**Volume per atom and band gap across crystals of the ReO3 type**

So we have 10 crystals of the ReO3 type. For each, the table shows the volume per atom and band gap, calculated with PBEsol. The code was GPAW. With PBEsol, the band gaps usually come out too small compared to measurement.

```
crystal  volume per atom (Å³)  band gap (eV)
InF3                     17.7           3.85
LaF3                     24.9           6.95
GaF3                     14.0           3.74
ScBr3                    35.7           1.87
FeCl3                    25.7           0.69
WS3                      25.0           0.00
ScF3                     16.3           6.23
AlF3                     11.9           7.43
WSe3                     29.2           0.00
ScCl3                    29.8           2.60
```

Put the band gap next to the volume per atom. Mostly, when one goes up, the other goes down. The trend isn't perfect. Compare LaF3 with GaF3. Band gap: 6.95 eV and 3.74 eV. Volume per atom: 24.9 Å³ and 14.0 Å³. So LaF3 has the larger band gap, but its volume per atom is larger. Which crystal has the largest volume per atom? That's ScBr3, at 35.7 Å³. The smallest belongs to AlF3, at 11.9 Å³.